### Maximum zone-centre phonon frequencies without LO shift of crystals that contain silicon

The table below lists the maximum zone-centre phonon frequencies without LO shift of 11 crystals that contain silicon, calculated with PET-OMAD-S in UPET 0.3.1. Mean atomic masses are listed for reference. They follow from the formulas rather than from the calculations.

```
crystal,structure,"max. phonon at Γ, no LO shift (cm⁻¹)",mean atomic mass (u)
Hf4Ta5NbSi6,P3,407.9,117.51
PtSi,P2_13,318.6,111.58
WMoSi2Ge2,Cm,365.2,80.20
NbWSi2Ge2,Amm2,327.2,79.70
ZrHfSi4,F222,354.4,63.68
Si3SnPbC3,Pmm2,746.9,55.77
ZrTiWSi6,P2,391.4,54.60
FeSi,P2_13,467.0,41.97
SiGeSnN4,Cm,820.7,39.35
HfSi7C8,P3m1,896.8,29.45
CaMgSi2O6,R-3,783.0,21.65
```

Sorting the table by mean atomic mass shows the maximum zone-centre phonon frequency without LO shift changing in the opposite direction in most cases, if not in all. Not every pair follows it, however. For Hf4Ta5NbSi6 the mean atomic mass is 117.51 u and for NbWSi2Ge2 it is 79.70 u, so Hf4Ta5NbSi6 has the higher mean atomic mass, but its maximum zone-centre phonon frequency without LO shift of 407.9 cm⁻¹ is higher than the 327.2 cm⁻¹ found for NbWSi2Ge2. No crystal here exceeds HfSi7C8 in maximum zone-centre phonon frequency without LO shift, and none falls below PtSi, whose value of 318.6 cm⁻¹ compares with 896.8 cm⁻¹ for HfSi7C8.

It should be kept in mind that calculations like these cannot tell whether all of the crystals are realisable, and some have never been made.